# Calculated band gap and lattice parameter a of crystals with the spinel structure

For 14 crystals with the spinel structure, we calculated the band gap and lattice parameter a with PBE in GPAW, and the results are collected in the table below.

```
crystal   band gap (eV)    a (Å)
LiNi2S4             0.0   9.7235
CuIr2S4             0.0   9.9289
Ti2CuS4             0.0  10.0296
Ga2CdSe4            0.0  11.0956
CdCo2O4             0.7   8.4410
ZnRh2O4             0.8   8.6426
Zn2GeO4             1.2   8.4555
Na2WSe4             1.3  11.7412
Lu2MgSe4            1.4  11.5272
MgSc2S4             1.6  10.6903
Na2WS4              1.8  11.2101
MgIn2S4             1.8  10.8746
HfZn2O4             2.5   8.7681
Na2WO4              5.0   9.2316
```

At 11.7412 Å, the lattice parameter a of Na2WSe4 is the largest in the table. That of CdCo2O4, 8.4410 Å, is the smallest. Within this set, the band gap shows no evident dependence on the lattice parameter a. The lattice parameter a grows steadily down the group: Na2WO4 9.2316 Å, Na2WS4 11.2101 Å, Na2WSe4 11.7412 Å. Averaged over the 5 crystals that contain oxygen, the lattice parameter a is 8.7078 Å. The remaining ones average 10.7579 Å.

Band gaps calculated with PBE are usually smaller than measured ones.